The following 14 crystals that contain silicon are listed with their band gaps, as calculated in Quantum ESPRESSO with LDA. Geometry relaxation was done separately, with HSE06. Mean atomic mass is fixed by the formula and is not a calculated quantity.

```
crystal	band gap (eV)	mean atomic mass (u)
CdSiAs2 (I-42d)	0.4	73
SrSiAs2 (I-42d)	0.7	66
MgSiAs2 (I-42d)	1.1	51
SiGe (P-6m2)	0.3	50
Hf2SiGeO8 (I-4m2)	4.9	49
HfSiO4 (I4_1/amd)	5.3	45
SnSiO4 (P6_3mc)	3.0	35
HfSi5N8 (I-4)	3.4	31
ZnSiN2 (Pna2_1)	3.4	30
Si3Ge3N8 (R3)	3.2	30
Ca2SiO4 (I4/mmm)	4.2	25
MgSiO3 (Cmcm)	5.2	20
MgSiO3 (R-3)	6.2	20
SiO2 (P4_12_12)	5.4	20
```

- Band gap ranges from 0.3 eV for SiGe to 6.2 eV for MgSiO3 (R-3).
- Band gap and mean atomic mass tend to move in opposite directions: where band gap is larger, mean atomic mass is mostly lower.
- Hf2SiGeO8 and Si3Ge3N8 depart from this. The band gap of Hf2SiGeO8 is larger (4.9 eV against 3.2 eV), but its mean atomic mass is higher (49 u against 30 u).
- The 3 crystals that contain arsenic have a mean band gap of 0.7 eV, the others one of 4.0 eV.